## Calculated formation energy, band gap and mean nearest-neighbour distance for crystals of space group P-3m1 that contain oxygen

The table lists formation energy, band gap and mean nearest-neighbour distance for 8 crystals of space group P-3m1 that contain oxygen. All values were calculated with HSE06 in the unnamed plane-wave code.

| crystal | formation energy (eV/atom) | band gap (eV) | mean nearest-neighbour distance (Å) |
|---|---|---|---|
| SrPbO2 | -1.693 | 1.6 | 2.5676 |
| AlGaAg2O4 | -1.645 | 2.2 | 1.9946 |
| BaSrO2 | -2.579 | 4.0 | 2.6424 |
| Ba3Ti2SnO9 | -2.904 | 4.1 | 2.1530 |
| Ba2SrCaNb2O9 | -2.929 | 4.5 | 2.1425 |
| Ba3SrNb2O9 | -2.991 | 4.6 | 2.1593 |
| Ba3Zr2PbO9 | -2.847 | 4.6 | 2.2668 |
| BaSrCa2Nb2O9 | -2.907 | 4.6 | 2.0930 |

Formation energy ranges from -2.991 eV/atom for Ba3SrNb2O9 to -1.645 eV/atom for AlGaAg2O4. Band gap and formation energy tend to move in opposite directions. Where the band gap is larger, the formation energy is mostly lower. An example that breaks the trend is Ba3Zr2PbO9, whose band gap of 4.6 eV is larger than the 4.5 eV of Ba2SrCaNb2O9, but whose formation energy of -2.847 eV/atom is higher than the -2.929 eV/atom of Ba2SrCaNb2O9. The 3 crystals that contain niobium have a mean formation energy of -2.942 eV/atom. The others have a mean formation energy of -2.334 eV/atom.